Here we look at 12 films with (10-10) faces. For each one, PBEsol calculations in GPAW gave the surface energy, electron affinity and ionisation energy shown in the table.

\begin{tabular}{lrrrrr}
\hline
crystal & crystal structure & film & surface energy (J/m²) & electron affinity (eV) & ionisation energy (eV) \\
\hline
KAgBr2(10-10) & P-3m1 & 14.7 Å & 0.136 & 3.34 & 5.33 \\
CdSe(10-10) & wurtzite & 7.4 Å & 0.300 & 4.38 & 5.69 \\
CdPb2SeS2(10-10) & P-3m1 & 7.1 Å & 0.426 & 4.02 & 5.07 \\
GaSb(10-10) & wurtzite & 14.9 Å & 0.474 & 4.07 & 4.47 \\
AlSb(10-10) & wurtzite & 15.1 Å & 0.577 & 3.74 & 4.72 \\
Al3In3SbAs3P2(10-10) & P31m & 18.6 Å & 0.594 & 3.95 & 4.94 \\
Ga6SbAs5(10-10) & P31m & 18.2 Å & 0.595 & 4.08 & 4.79 \\
Mg6Te5Se(10-10) & P-3m1 & 10.7 Å & 0.652 & 4.71 & 4.84 \\
Sc5AlN6(10-10) & P31m & 5.4 Å & 1.558 & 2.10 & 3.07 \\
BP(10-10) & wurtzite & 13.8 Å & 1.676 & 4.54 & 4.93 \\
HfC(10-10) & P6\_3mc & 9.8 Å & 2.211 & 3.39 & 3.44 \\
ScAlN2(10-10) & R-3m & 3.5 Å & 2.361 & 2.74 & 4.37 \\
\hline
\end{tabular}

Start with the extremes: the ionisation energy is highest for CdSe(10-10), at 5.69 eV, and lowest for Sc5AlN6(10-10), at 3.07 eV. In most cases a crystal with a higher surface energy than another has a lower ionisation energy.

GaSb(10-10) and BP(10-10) break the rule: BP(10-10) has a higher surface energy (1.676 J/m² against 0.474 J/m²) and still a higher ionisation energy (4.93 eV against 4.47 eV). Averaged over the 3 crystals that contain selenium, the ionisation energy is 5.20 eV. The remaining crystals average 4.45 eV.